# Films that contain mercury compared by ionisation energy, band gap and electron affinity

Using GPAW 26.7.0 and HSE06@PBE, I worked out the ionisation energy, band gap and electron affinity of 16 films that contain mercury. The results are gathered in the table. All structures were first relaxed with PBEsol, and the calculations start from those.

| crystal | crystal structure | film | ionisation energy (eV) | band gap (eV) | electron affinity (eV) |
|---|---|---|---|---|---|
| ZnHgSeS(11-20) | R3m | 4.1 Å | 6.348 | 2.7 | 3.7 |
| Zn3HgS4(11-20) | P3m1 | 7.7 Å | 6.657 | 2.9 | 3.7 |
| K4HgP2(11-20) | R-3m | 11.2 Å | 3.067 | 1.2 | 1.8 |
| Hg5Se2S3(110) | – | 10 Å, Se at the surface | 5.775 | 1.2 | 4.6 |
| CsHgSe(001) | – | 7 Å, Cs at the surface | 2.736 | 1.6 | 1.1 |
| Cd2HgF6(100) | Immm | 7.7 Å | 8.948 | 4.1 | 4.8 |
| Mg5Zn3Hg2O10(11-20) | – | 8 Å, Hg at the surface | 6.265 | 3.3 | 3.0 |
| Hg5Te3Se2(110) | – | 12 Å, Se at the surface | 5.432 | 0.7 | 4.7 |
| Na4HgP2(11-20) | R-3m | 7.5 Å | 3.940 | 1.1 | 2.8 |
| ZnHgS2(11-20) | R3m | 5.9 Å | 6.513 | 2.5 | 4.0 |
| Cd2HgSe2S(100) | Imm2 | 4.3 Å | 6.174 | 2.4 | 3.8 |
| Zn2HgTe2Se(100) | Imm2 | 6.4 Å | 5.675 | 2.0 | 3.6 |
| Zn2HgTe3(11-20) | P3m1 | 8.8 Å | 5.541 | 2.0 | 3.5 |
| MgZnHgS3(11-20) | P3m1 | 7.9 Å | 6.730 | 2.9 | 3.9 |
| Zn3Hg2F10(001) | – | 8 Å, Hg at the surface | 8.700 | 4.7 | 4.0 |
| CaHgF4(010) | Cmmm | 11.1 Å | 8.536 | 3.8 | 4.7 |

I see a general tendency for the band gap to be larger when the ionisation energy is higher. It is a tendency, not a law. Hg5Te3Se2(110) and CsHgSe(001) break the pattern. With 5.432 eV, Hg5Te3Se2(110) has the higher ionisation energy (against 2.736 eV for CsHgSe(001)), while its band gap of 0.7 eV is smaller than the 1.6 eV of CsHgSe(001).